### Crystals that contain sulfur and their band gap and effective electron mass

The table below holds 9 crystals that contain sulfur. Its columns give the band gap and effective electron mass. The values come from calculations with MS2 in VASP 6.6.1. The crystal structures were relaxed beforehand with PBE. The column for mean atomic mass comes from the chemical formula alone.

| crystal | structure | band gap (eV) | mean atomic mass (u) | electron mass (mₑ) |
|---|---|---|---|---|
| NaLaSO | P4/nmm | 3.59 | 52.49 | 0.52 |
| Ge2CSO | Cc | 1.84 | 41.07 | 0.35 |
| Zn4SeS3 | R3m | 1.80 | 54.58 | 0.16 |
| Pb2SeS | P3m1 | 1.41 | 131.36 | 0.32 |
| Pb7SeS6 | R3m | 1.05 | 122.98 | 0.52 |
| Cd7SeS6 | R3m | 1.00 | 75.59 | 0.13 |
| Pb5Te2SeS2 | I4mm | 0.69 | 143.43 | 1.51 |
| Pb2SeS | Pmm2 | 0.56 | 131.36 | 0.14 |
| MgPbSeS | Pmm2 | 0.41 | 85.63 | 0.13 |

Look at the mean atomic mass and the band gap side by side. Where the mean atomic mass is higher, the band gap is mostly smaller. Compare Pb2SeS (P3m1) with MgPbSeS. The mean atomic mass of Pb2SeS (P3m1) is higher, 131.36 u against 85.63 u. But the band gap of Pb2SeS (P3m1) is larger, 1.41 eV against 0.41 eV. Split the table into two groups. The 5 crystals that contain lead average 0.82 eV in band gap. The rest average 2.06 eV. NaLaSO has the largest band gap here, 3.59 eV. MgPbSeS has the smallest, 0.41 eV. The calculations treat all these crystals alike. They do not reveal whether each can be made. Some exist only on paper.